We calculated the mean nearest-neighbour distance and band gap of 8 crystals of space group P6_422 with r2SCAN. The calculations were run in GPAW, and the results are collected in the table below.

| crystal | mean nearest-neighbour distance (Å) | band gap (eV) |
|---|---|---|
| HgTe | 2.880 | 0.0 |
| CdTe | 2.864 | 0.6 |
| TaRu2 | 2.651 | 0.0 |
| VSi2 | 2.479 | 0.0 |
| CrSi2 | 2.457 | 0.6 |
| GeO2 | 1.740 | 3.8 |
| SiO2 | 1.617 | 6.4 |
| CO2 | 1.385 | 7.1 |

Among these crystals the mean nearest-neighbour distance is largest for HgTe and smallest for CO2, with values of 2.880 Å and 1.385 Å. As a rule, crystals with a larger mean nearest-neighbour distance have a smaller band gap, though the tendency is not strict. Compare CdTe with VSi2: the mean nearest-neighbour distance of CdTe is larger (2.864 Å against 2.479 Å), while its band gap is larger (0.6 eV against 0.0 eV). This runs against the tendency. The mean nearest-neighbour distance rises at every step along CO2 1.385 Å, SiO2 1.617 Å, GeO2 1.740 Å. In this series one element is replaced by the next one down its group, and nothing else changes.